Calculated with PET-OMAD-S in UPET, the distance to the site's neighbours, change in volume per atom and substitution energy of 14 point defects in crystals that contain silicon are summarized in the following table.

| crystal | crystal structure | defect | mean distance to neighbours (Å) | change in volume (%) | substitution energy (eV) |
|---|---|---|---|---|---|
| Si5Ge5SnC | Pm | In-doped, cell of 24 atoms | 2.5238 | 2.7 | -0.612 |
| SrAg2Si2 | I4/mmm | Ge-doped, cell of 25 atoms | 2.3945 | 0.6 | -0.069 |
| TiTaSi2 | P-6m2 | Hf-doped, cell of 36 atoms | 2.8278 | 0.6 | -0.065 |
| Si3Ge6Sn | R3m | Ga-doped, cell of 30 atoms | 2.4257 | -0.1 | 0.016 |
| TaWSi4 | C2/m | Zr-doped, cell of 36 atoms | 2.7016 | 1.0 | 0.268 |
| TiSi | Pnma | Ge-doped, cell of 32 atoms | 2.5875 | 0.4 | 0.391 |
| PdSi | P2_13 | Sn-doped, cell of 32 atoms | 2.8662 | 2.1 | 0.410 |
| Si7Ge | Pmm2 | Sb-doped, cell of 32 atoms | 2.5680 | 1.4 | 0.841 |
| BeAg2SiS4 | I-4 | Ge-doped, cell of 40 atoms | 2.2375 | 0.7 | 0.941 |
| Si5Ge4Sn | Imm2 | S-doped, cell of 50 atoms | 2.4980 | 0.4 | 1.085 |
| Si | R-3m | Sb-doped, −2.4% biaxial strain in the (111) plane, cell of 32 atoms | 2.5408 | 1.0 | 1.093 |
| ZrSiC2 | P3m1 | Ga-doped, cell of 36 atoms | 2.1012 | 0.8 | 1.669 |
| CoNi3Si8 | I4/mmm | Sb-doped, cell of 24 atoms | 2.4406 | 4.1 | 2.005 |
| ZrFePdSi2 | I-4m2 | W-doped, cell of 25 atoms | 2.9983 | -1.8 | 3.502 |

For these crystals, knowing the distance to the site's neighbours gives little indication of the change in volume per atom. Ga-doped Si3Ge6Sn and Sb-doped CoNi3Si8 have nearly the same distance to the site's neighbours (2.4257 Å and 2.4406 Å) but clearly different changes in volume per atom (-0.1 % and 4.1 %). Sb-doped CoNi3Si8 shows the largest change in volume per atom in the set, 4.1 %, and W-doped ZrFePdSi2 the smallest, -1.8 %.

Defect energies are reported for neutral defects, with atoms exchanged with the pure elements.